# Calculated volume per atom and net spin moment per atom of crystals that contain ruthenium

For 9 crystals that contain ruthenium, the volume per atom and net spin moment per atom were computed with PBE. The program used was VASP 6.6.1. The table summarises the results. Unlike the other columns, the mean atomic mass does not come from the calculations but from the formula of each crystal. PBE usually gives volumes slightly larger than measured ones, and so densities that are slightly too low.

```
crystal	structure	mean atomic mass (u)	volume per atom (Å³)	net moment per atom (μB)
Al2FeRuO6	C2/m	30.7	12.1	0.28
Cr6Ni2Ru4B	Fd-3m	65.0	12.3	0.00
LaDyRu6BC3	P-6m2	79.6	13.0	0.42
CoRu4SiP2	Pbam	69.2	13.1	0.00
Ru4SiPb	P-6m2	106.6	15.4	0.24
Zr3FeRu2As3	Ima2	84.0	16.4	0.23
SrRuS3	cubic perovskite	57.0	21.4	0.53
La5V2Ru3	I2_13	110.0	25.0	0.41
RuPbSe4	Cmmm	104.0	27.0	0.00
```

The mean atomic mass does not follow the net spin moment per atom in any clear way here.